# Effective electron mass, effective hole mass, minimum direct gap and minimum optical phonon frequency of crystals of space group P-6m2

The table lists the effective electron mass, effective hole mass, minimum direct gap and minimum optical phonon frequency of 11 crystals of space group P-6m2, calculated with PBE in CP2K.

| crystal | electron mass (mₑ) | hole mass (mₑ) | minimum direct gap (eV) | min. optical phonon at Γ (cm⁻¹) |
|---|---|---|---|---|
| LaScO3 | 0.50 | 1.542 | 1.738 | 85.1 |
| CaZnO2 | 0.19 | 1.160 | 1.103 | -143.8 |
| BaCaO2 | 0.63 | 0.847 | 2.803 | 114.7 |
| SrCaO2 | 0.75 | 0.798 | 3.165 | 136.8 |
| Ca3Se2S | 0.54 | 0.594 | 3.004 | 70.2 |
| Y2Te2O | 0.47 | 0.564 | 0.881 | 25.1 |
| Tl3BrCl2 | 0.30 | 0.468 | 2.196 | 23.7 |
| GaAlN2 | 0.20 | 0.409 | 1.625 | -317.5 |
| Tl3I2Br | 0.27 | 0.397 | 2.029 | 19.1 |
| ScAlN2 | 0.26 | 0.377 | 1.717 | -137.6 |
| Y2Te2S | 0.82 | 0.243 | 1.509 | 39.4 |

- The lowest minimum optical phonon frequency belongs to GaAlN2 (-317.5 cm⁻¹), the highest minimum optical phonon frequency to SrCaO2 (136.8 cm⁻¹).
- Crystals with a larger effective electron mass mostly have a higher minimum optical phonon frequency as well.
- Y2Te2S runs against this tendency: its effective electron mass is larger than that of LaScO3 (0.82 mₑ against 0.50 mₑ), yet its minimum optical phonon frequency is lower (39.4 cm⁻¹ against 85.1 cm⁻¹).

The table lists imaginary frequencies as negative numbers. Any such value shows that the structure, as given, is not stable.